### Calculated lattice parameter c, formation energy and mean nearest-neighbour distance of crystals of the WC type

The following table gives calculated values of the lattice parameter c, formation energy and mean nearest-neighbour distance for 10 crystals of the WC type. All calculations were carried out with PBE in GPAW.

```
crystal,c (Å),formation energy (eV/atom),mean nearest-neighbour distance (Å)
ZrS,3.4565,-1.683,2.6362
TiS,3.2210,-1.487,2.4808
TiAl,4.6444,-0.253,2.8568
WC,2.8472,-0.220,2.2065
MoC,2.8241,-0.196,2.1957
AlP,3.0560,-0.150,2.5678
CrC,2.6228,-0.079,2.0390
MgZn,4.5178,-0.010,2.8745
LuHf,5.2345,0.081,3.2479
SiSb,5.0408,0.633,3.1174
```

The values of the mean nearest-neighbour distance spanned the range between CrC, with 2.0390 Å, and LuHf, with 3.2479 Å. As a tendency, the mean nearest-neighbour distance increased along with the lattice parameter c across the table. An exception was found in TiS and AlP. Although the lattice parameter c was larger for TiS (3.2210 Å) than for AlP (3.0560 Å), the mean nearest-neighbour distance of TiS was smaller: 2.4808 Å against 2.5678 Å. The series CrC 2.0390 Å, MoC 2.1957 Å, WC 2.2065 Å showed a steady rise of the mean nearest-neighbour distance as one element was replaced by the next one down its group.